### Table of density, shear modulus and transverse speed of sound, crystals that contain antimony

Below, 8 crystals that contain antimony with their density, shear modulus and transverse speed of sound, each value calculated at the PBE+D3 level in CP2K.

| crystal | structure | density (g/cm³) | shear modulus (GPa) | transverse speed of sound (km/s) |
|---|---|---|---|---|
| BaSb2 | P6/mmm | 5.8 | 10.1 | 1.316 |
| GeSn2Sb | Cm | 6.8 | 20.6 | 1.742 |
| LiSbSe2 | R-3m | 5.2 | 27.5 | 2.309 |
| Al3GaSb2As2 | Pm | 4.3 | 35.0 | 2.861 |
| Ca4SbAs | I4mm | 3.4 | 29.4 | 2.944 |
| Ga4SbP3 | P-43m | 4.5 | 44.0 | 3.124 |
| Al4SbAs3 | Amm2 | 3.8 | 37.8 | 3.155 |
| Al3SbAsP | P3m1 | 3.5 | 38.1 | 3.294 |

Of all entries, Ga4SbP3 has the highest shear modulus, at 44.0 GPa. BaSb2 has the lowest, at 10.1 GPa. Sorting by transverse speed of sound roughly sorts by shear modulus as well, with a higher transverse speed of sound usually meaning a higher shear modulus. The tendency breaks for Ca4SbAs and Al3GaSb2As2. Although the transverse speed of sound of Ca4SbAs (2.944 km/s) is higher than that of Al3GaSb2As2 (2.861 km/s), the shear modulus of Ca4SbAs (29.4 GPa) is lower than that of Al3GaSb2As2 (35.0 GPa). 3 of the crystals contain aluminium. Their mean shear modulus is 37.0 GPa, compared with 26.3 GPa for the rest.